**Computed band gaps for crystals of space group Imm2 that contain arsenic**

Calculations with revTPSS in VASP gave the band gaps of 6 crystals of space group Imm2 that contain arsenic, which are listed in the table. Before these calculations, the structures were relaxed with PBEsol. The mean atomic mass column followed directly from each formula and was not calculated.

| crystal | band gap (eV) | mean atomic mass (u) |
|---|---|---|
| Al3SbAs2 | 1.054 | 58.76 |
| Ga2InAsP2 | 0.899 | 65.19 |
| AlGa2SbAs2 | 0.610 | 73.01 |
| In3AsPN | 0.000 | 77.39 |
| Ga3SbAs2 | 0.271 | 80.13 |
| AlIn2As3 | 0.552 | 80.23 |

Of all entries, Al3SbAs2 gave the largest band gap (1.054 eV) and In3AsPN the smallest (0.000 eV). In general, the mean atomic mass was lower where the band gap was larger. AlIn2As3 (band gap 0.552 eV, mean atomic mass 80.23 u) and In3AsPN (band gap 0.000 eV, mean atomic mass 77.39 u) did not fit: the crystal with the larger band gap had the higher mean atomic mass.